### Computed substitution energy, change in volume per atom and distance to the site's neighbours of silver-doped crystals

For 9 silver-doped crystals, the table gives the substitution energy, change in volume per atom and distance to the site's neighbours as calculated with r2SCAN. The calculations were run in the unnamed code.

| crystal | crystal structure | defect | substitution energy (eV) | change in volume (%) | mean distance to neighbours (Å) |
|---|---|---|---|---|---|
| ZrTi3Si4 | Pm | Ag-doped, cell of 32 atoms | 3.44 | 1.0 | 2.71 |
| RuO2 | P4_2/mnm | Ag-doped, cell of 24 atoms | 2.96 | 2.4 | 2.17 |
| ThAl8Pd4 | I4/mmm | Ag-doped, cell of 26 atoms | 1.76 | 0.9 | 2.73 |
| Sr2Cu3O5 | Cmmm | Ag-doped, cell of 40 atoms | 1.06 | 1.4 | 2.15 |
| Co2CuS4 | spinel | Ag-doped, cell of 28 atoms | 0.93 | 2.3 | 2.38 |
| ZnCu2SiTe4 | I-42m | Ag-doped, cell of 32 atoms | 0.81 | 0.5 | 2.74 |
| AlPt3 | P4/mbm | Ag-doped, cell of 32 atoms | 0.68 | 0.4 | 2.84 |
| In2AuSn2 | C222 | Ag-doped, cell of 30 atoms | 0.65 | 0.3 | 2.90 |
| WN | WC type | Ag-doped, cell of 36 atoms | 0.36 | 1.5 | 2.36 |

On the whole, the distance to the site's neighbours tends to be smaller where the change in volume per atom is larger. Ag-doped Co2CuS4 and Ag-doped Sr2Cu3O5 go against this. The change in volume per atom of Ag-doped Co2CuS4 is larger (2.3 % against 1.4 %), but its distance to the site's neighbours is larger than that of Ag-doped Sr2Cu3O5 (2.38 Å against 2.15 Å). The distance to the site's neighbours ranges from 2.15 Å for Ag-doped Sr2Cu3O5 to 2.90 Å for Ag-doped In2AuSn2.

All defects here are neutral. Their energies refer to atoms exchanged with the pure elements.